**Table of c-axis Drude plasma energy and Debye temperature for crystals that contain aluminium**

Below are calculated values of c-axis Drude plasma energy and Debye temperature for 18 crystals that contain aluminium. The calculations used PBEsol in the unnamed plane-wave code.

| crystal | c-axis Drude plasma energy (eV) | elastic Debye temperature (K) |
|---|---|---|
| ZrAlC2 (R-3m) | 5.174 | 598.5 |
| NbAlC2 (P3m1) | 2.583 | 551.6 |
| TiAl2Cu (P-6m2) | 1.735 | 535.6 |
| TiAl2Ru3 (P-3m1) | 4.216 | 512.9 |
| Al3NiCuRu (P4mm) | 4.721 | 507.8 |
| TiAlCu (I4mm) | 4.197 | 486.2 |
| TaAl3Ru2 (P4mm) | 2.091 | 476.4 |
| TiAlRu (I4mm) | 2.917 | 469.7 |
| Al2AsP (R-3m) | 5.198 | 455.7 |
| NbAlCuRh (P4mm) | 4.016 | 454.9 |
| NbAlPC (P3m1) | 5.238 | 448.5 |
| Al3AuRu2 (P4/mmm) | 4.184 | 444.2 |
| Al3NiIrRu (P3m1) | 4.593 | 439.6 |
| NbAlRhRu (P4mm) | 4.532 | 432.0 |
| Ti2AlW (P4/mmm) | 3.417 | 415.3 |
| Sc3AlCu2 (P4/mmm) | 3.169 | 405.7 |
| TiAlAg2 (P4mm) | 4.503 | 335.5 |
| Nb2AlN (R-3m) | 2.131 | 307.4 |

Of all entries, NbAlPC shows the highest c-axis Drude plasma energy (5.238 eV). The lowest c-axis Drude plasma energy belongs to TiAl2Cu (1.735 eV). No clear link between Debye temperature and c-axis Drude plasma energy appears here.